# Crystals of three elements: Fermi velocity, net spin moment per atom and density of states near the Fermi level

So we have 7 crystals of three elements. For each, the table shows the Fermi velocity, net spin moment per atom and density of states near the Fermi level, calculated with LDA. The code was SIESTA. The geometries here were relaxed with r2SCAN first. These calculations used them as they were.

```
crystal     structure  mean Fermi velocity (×10⁵ m/s)  net moment per atom (μB)  DOS within 0.2 eV of the Fermi level (states/eV per atom)
NaNiO2           C2/m                           1.384                     0.249                                                        0.3
AlCoAg   half-Heusler                           1.755                     0.404                                                        1.8
TiAlFe2       Heusler                           2.128                     0.230                                                        0.9
TaAlCo2       Heusler                           2.248                     0.325                                                        0.9
AlCoCu   half-Heusler                           2.779                     0.000                                                        0.9
Al2CoRh        P4/mmm                           3.270                     0.000                                                        0.4
CoCu2Sn       Heusler                           3.553                     0.206                                                        0.9
```

Now compare the net spin moment per atom with the Fermi velocity. A larger net spin moment per atom mostly comes with a lower Fermi velocity. But look at CoCu2Sn and AlCoCu. CoCu2Sn has the larger net spin moment per atom, 0.206 μB against 0.000 μB. Yet its Fermi velocity is higher: 3.553 ×10⁵ m/s against 2.779 ×10⁵ m/s.